For 11 crystals of space group P4/mmm that contain phosphorus, the table gives the density, formation energy and volume per atom that PET-OMAD-S calculations in UPET yield. The calculations do not produce the mean atomic mass. It follows from the formula. Calculations of this kind do not show whether all of these crystals can be made, and some of them exist only on paper.

| crystal | density (g/cm³) | mean atomic mass (u) | formation energy (eV/atom) | volume per atom (Å³) |
|---|---|---|---|---|
| KSn2PCl6 | 2.9 | 52.02 | -0.581 | 29.69 |
| Ca6BiPCl6 | 3.0 | 49.51 | -1.932 | 27.64 |
| Ca6SbPCl6 | 2.6 | 43.28 | -1.978 | 27.21 |
| Ca6AsPCl6 | 2.6 | 39.93 | -2.058 | 25.81 |
| YPbPSe | 6.7 | 101.51 | -1.003 | 25.01 |
| YPbPS | 6.3 | 89.78 | -1.075 | 23.63 |
| Li2GaPTe | 4.1 | 48.44 | -0.466 | 19.64 |
| HgPt5P | 18.4 | 172.42 | -0.248 | 15.60 |
| InPt5P | 17.1 | 160.17 | -0.457 | 15.51 |
| GaPt5P | 17.2 | 153.73 | -0.485 | 14.85 |
| AlPt5P | 16.6 | 147.62 | -0.639 | 14.75 |

Crystals with a higher density mostly have a higher formation energy as well. YPbPS runs against this tendency: its density is higher than that of KSn2PCl6 (6.3 g/cm³ against 2.9 g/cm³), yet its formation energy is lower (-1.075 eV/atom against -0.581 eV/atom). The comparison of AlPt5P with Li2GaPTe shows the same kind of departure. With 16.6 g/cm³ against 4.1 g/cm³, AlPt5P has the higher density, but its formation energy of -0.639 eV/atom is lower than that of Li2GaPTe, which is -0.466 eV/atom. Splitting the table, we find a mean formation energy of -1.989 eV/atom for the 3 crystals that contain calcium and of -0.619 eV/atom for all others.